## Calculation results for crystals that contain indium, band gap, maximum zone-centre phonon frequency without LO shift and volume per atom

The table covers 10 crystals that contain indium. Its columns give the band gap, maximum zone-centre phonon frequency without LO shift and volume per atom. Every value comes from a calculation with r2SCAN in VASP.

| crystal | band gap (eV) | max. phonon at Γ, no LO shift (cm⁻¹) | volume per atom (Å³) |
|---|---|---|---|
| Th2In (I4/mcm) | 0.000 | 159 | 30.8 |
| InBi (rock salt) | 0.000 | 89 | 30.7 |
| LaIn3 (Cu3Au type) | 0.000 | 142 | 27.1 |
| Ga2InAs3 (P3m1) | 0.273 | 259 | 24.6 |
| GaInAsP (Pmn2_1) | 0.943 | 353 | 24.2 |
| ScInN2 (R3m) | 1.600 | 595 | 15.1 |
| GaIn3N4 (P3m1) | 0.282 | 670 | 14.6 |
| In3BN4 (P3m1) | 0.404 | 1175 | 13.3 |
| Sc2Ga3InN6 (P-3m1) | 1.906 | 681 | 10.6 |
| Sc2Al2InN5 (R-3m) | 1.813 | 734 | 10.4 |

Where the maximum zone-centre phonon frequency without LO shift is higher, the volume per atom is mostly smaller. Th2In and InBi break the tendency. With 159 cm⁻¹, the maximum zone-centre phonon frequency without LO shift of Th2In is higher than the 89 cm⁻¹ of InBi. Its volume per atom, 30.8 Å³, is larger than the 30.7 Å³ of InBi. In maximum zone-centre phonon frequency without LO shift, In3BN4 leads the table with 1175 cm⁻¹. InBi comes last with 89 cm⁻¹. 5 crystals in the table contain nitrogen. Their mean maximum zone-centre phonon frequency without LO shift is 771 cm⁻¹. The others average 200 cm⁻¹.